The density of states near the Fermi level, defect formation energy, maximum shift of a host atom and outward shift of the neighbours of 7 point defects in crystals that contain nitrogen were calculated with r2SCAN+D3(BJ)-ATM in the unnamed code and are gathered in the table that follows.

```
crystal   crystal structure                                      defect  DOS within 0.4 eV of the Fermi level (states/eV per atom)  defect formation energy (eV)  max. shift of a host atom (Å)  mean outward shift of neighbours (Å)
In8As5N3              I-4m2  As vacancy (site 1 of 2), cell of 31 atoms                                                      0.157                          1.53                          0.498                                −0.121
NbVN2                   P-6   V vacancy (site 3 of 3), cell of 35 atoms                                                      0.267                          4.84                          0.137                                 0.114
NbN               NiAs type                Nb vacancy, cell of 35 atoms                                                      0.235                         −0.20                          0.110                                 0.092
Ti5Ge3N            P6_3/mcm  Ti vacancy (8-fold site), cell of 35 atoms                                                      0.581                          2.43                          0.106                                −0.077
Zr3InN2            P6_3/mmc         Zr-on-In antisite, cell of 36 atoms                                                      0.438                          0.66                          0.029                                 0.004
Zr3CN                   R-3           C-on-N antisite, cell of 30 atoms                                                      0.584                          2.12                          0.028                                 0.017
Ta2Nb3N5              P-6m2   N vacancy (site 3 of 3), cell of 39 atoms                                                      0.170                          5.03                          0.024                                 0.013
```

- At 0.114 Å, the outward shift of the neighbours of the V vacancy in NbVN2 is the largest listed, whereas that of the As vacancy in In8As5N3, at −0.121 Å, is the smallest.
- No consistent pattern links the density of states near the Fermi level to the outward shift of the neighbours among these crystals.
- The 3 crystals that contain niobium have a mean outward shift of the neighbours of 0.073 Å, while the remaining ones average −0.044 Å.

The defect energies are for neutral defects, where atoms are exchanged with the pure elements.